Computed Fermi velocity and density of states near the Fermi level of crystals that contain aluminium

The table covers 6 crystals that contain aluminium. Their Fermi velocity and density of states near the Fermi level were not measured but calculated, using LDA as implemented in Elk. Before these calculations, all structures were relaxed with PBEsol. Unlike the other columns, the mean atomic mass came directly from the formula of each crystal.

<table>
<tr><th>crystal</th><th>structure</th><th>mean atomic mass (u)</th><th>mean Fermi velocity (×10⁵ m/s)</th><th>DOS within 0.2 eV of the Fermi level (states/eV per atom)</th></tr>
<tr><td>Al2Pt</td><td>P4/mmm</td><td>83</td><td>8.0</td><td>0.417</td></tr>
<tr><td>LiAl2Pt</td><td>Heusler</td><td>64</td><td>10.0</td><td>0.240</td></tr>
<tr><td>LiAl2Pd</td><td>Heusler</td><td>42</td><td>10.7</td><td>0.224</td></tr>
<tr><td>Al2Ga</td><td>CdI2 type</td><td>41</td><td>13.6</td><td>0.386</td></tr>
<tr><td>LiAl2Ni</td><td>Heusler</td><td>30</td><td>9.4</td><td>0.248</td></tr>
<tr><td>Li2TiAl</td><td>Heusler</td><td>22</td><td>3.3</td><td>0.581</td></tr>
</table>

Li2TiAl came out with the highest density of states near the Fermi level (0.581 states/eV per atom), while LiAl2Pd had the lowest (0.224 states/eV per atom). In most pairs of crystals, the one with the higher density of states near the Fermi level had the lower Fermi velocity. An example that did not follow was Al2Ga against LiAl2Pt. The density of states near the Fermi level was 0.386 states/eV per atom for Al2Ga and 0.240 states/eV per atom for LiAl2Pt, yet the Fermi velocity of Al2Ga (13.6 ×10⁵ m/s) was higher than that of LiAl2Pt (10.0 ×10⁵ m/s). Along LiAl2Ni 0.248 states/eV per atom, LiAl2Pd 0.224 states/eV per atom, LiAl2Pt 0.240 states/eV per atom, one element moved down its group while the others stayed the same, and the density of states near the Fermi level did not move steadily either way.